We calculated the density, formation energy and mean nearest-neighbour distance of 11 crystals of space group Pnma that contain phosphorus with PBE, using VASP, and list them in the following table.

| crystal | density (g/cm³) | formation energy (eV/atom) | mean nearest-neighbour distance (Å) |
|---|---|---|---|
| ZrNbP | 6.79 | -0.8549 | 2.623 |
| HfNbP | 9.75 | -0.8374 | 2.600 |
| MgAuP | 7.78 | -0.3205 | 2.540 |
| WP | 12.19 | -0.3820 | 2.472 |
| MoP | 7.23 | -0.5935 | 2.463 |
| CrP | 5.69 | -0.5563 | 2.304 |
| NiReP | 12.51 | -0.2612 | 2.255 |
| Mg3PN | 2.67 | -0.7569 | 2.228 |
| FeP | 6.35 | -0.6296 | 2.227 |
| CoReP | 12.81 | -0.3456 | 2.221 |
| LiMnPO4 | 3.37 | -2.1345 | 1.720 |

ZrNbP has the largest mean nearest-neighbour distance (2.623 Å) and LiMnPO4 the smallest mean nearest-neighbour distance (1.720 Å). No clear trend connects density with mean nearest-neighbour distance in this set. Replacing one element by the next member down its group raises the mean nearest-neighbour distance each time (CrP 2.304 Å, MoP 2.463 Å, WP 2.472 Å).

With PBE, calculated volumes are usually a little too large. The densities are correspondingly a little too low.